## Table of mean nearest-neighbour distance, extinction coefficient at 589 nm and minimum direct gap for crystals that contain indium

Below are mean nearest-neighbour distance, extinction coefficient at 589 nm and minimum direct gap of 12 crystals that contain indium. All values were calculated with r2SCAN using VASP 6.6.1.

| crystal | mean nearest-neighbour distance (Å) | extinction coefficient at 589 nm | minimum direct gap (eV) |
|---|---|---|---|
| InTe (I4/mcm) | 3.025 | 0.81 | 0.25 |
| In2Te3 (I4_1md) | 2.776 | 0.20 | 1.67 |
| In2S3 (Cc) | 2.461 | 0.02 | 2.11 |
| GaInAg2S4 (I-42m) | 2.383 | 0.26 | 0.86 |
| Li2GaInS4 (I-42m) | 2.343 | 0.00 | 2.56 |
| Ba3In2O6 (I4/mmm) | 2.255 | 0.31 | 1.93 |
| In2O3 (R-3c) | 2.133 | 0.06 | 1.81 |
| La2AlInO6 (R-3) | 2.033 | 0.00 | 5.04 |
| Al7InN8 (P-3m1) | 2.030 | 0.00 | 4.53 |
| ZnGa2In2CdO8 (Pm) | 2.009 | 0.12 | 1.41 |
| AlGa4In3N8 (Pm) | 1.966 | 0.26 | 1.15 |
| TaNbIn2O8 (P2) | 1.961 | 0.00 | 4.06 |

As a rule, the entries with larger minimum direct gaps show lower extinction coefficients at 589 nm. Counterexample: Ba3In2O6, minimum direct gap 1.93 eV, extinction coefficient at 589 nm 0.31, against ZnGa2In2CdO8, minimum direct gap 1.41 eV, extinction coefficient at 589 nm 0.12. The minimum direct gap is larger for Ba3In2O6, the extinction coefficient at 589 nm higher.